## Films with (010) faces, electron affinity and band gap

For 14 films with (010) faces I calculated the electron affinity and band gap with HSE06@PBE, using GPAW. The results are in the table below. Structure relaxation was done earlier with r2SCAN, and I kept those structures here.

```
crystal         crystal structure    film  electron affinity (eV)  band gap (eV)
Al2InSb3(010)                Imm2  13.5 Å                     3.8           1.19
GaAlAs2(010)                   Cm   4.0 Å                     3.4           2.63
Zn2BeTeS2(010)               Imm2   3.9 Å                     2.4           2.78
GaIn3P4(010)                   Cm  10.2 Å                     3.7           2.03
InAlN2(010)                    Cm   5.0 Å                     4.2           1.80
KSb2(010)                    C2/m   6.3 Å                     2.4           0.15
YNbO4(010)                   C2/c  10.9 Å                     2.8           5.53
BaSnS2(010)                P2_1/c  12.1 Å                     1.7           2.61
KClO3(010)                 P2_1/m   5.6 Å                     1.0           6.96
HfO2(010)                  Pca2_1  10.0 Å                     2.9           5.36
K4HfCS6(010)                 Imm2  17.0 Å                     2.5           2.72
Sr3P4(010)                   Fdd2  12.9 Å                     2.0           1.58
IrAs2(010)                 P2_1/c   6.1 Å                     4.4           0.84
ZrGeO4(010)                  Cmmm  13.4 Å                     5.5           3.11
```

Knowing the electron affinity of a crystal here tells you little about its band gap.